## Results for crystals that contain scandium: mean nearest-neighbour distance, Debye temperature and shear modulus

This table covers 12 crystals that contain scandium. For each of them it gives the mean nearest-neighbour distance, Debye temperature and shear modulus. The values come from MACE-MPA-0 calculations run in MACE.

```
crystal,mean nearest-neighbour distance (Å),elastic Debye temperature (K),shear modulus (GPa)
Sc5BN6 (R32),1.87,555,52.21
LaScRu2O6 (R3),2.10,328,32.75
ScCuSO (Pmm2),2.12,440,46.48
Sc3AlN4 (C2/m),2.17,884,147.18
Sc5AlN6 (P-3m1),2.21,889,152.65
YSc4GaN6 (P2/m),2.24,690,112.38
Y2Sc2AlInN6 (P2/m),2.27,633,107.96
YSc2N3 (Immm),2.28,771,144.23
La3ScN (Pm-3m),2.80,250,29.99
Y5ScAs3Te3 (Cm),2.88,295,40.70
ScHfAlGa (Imma),2.95,353,57.39
TmSc (WC type),3.33,227,27.88
```

- The highest shear modulus in the table belongs to Sc5AlN6, with 152.65 GPa. The lowest belongs to TmSc, with 27.88 GPa.
- Where the shear modulus is higher, the Debye temperature is mostly higher too.
- Compare Y5ScAs3Te3 with LaScRu2O6. Y5ScAs3Te3 has the higher shear modulus of the two, 40.70 GPa against 32.75 GPa. Its Debye temperature is still lower, 295 K against 328 K. This pair is an exception.
- The 7 crystals that contain nitrogen have a mean shear modulus of 106.66 GPa. The others have a mean of 41.04 GPa.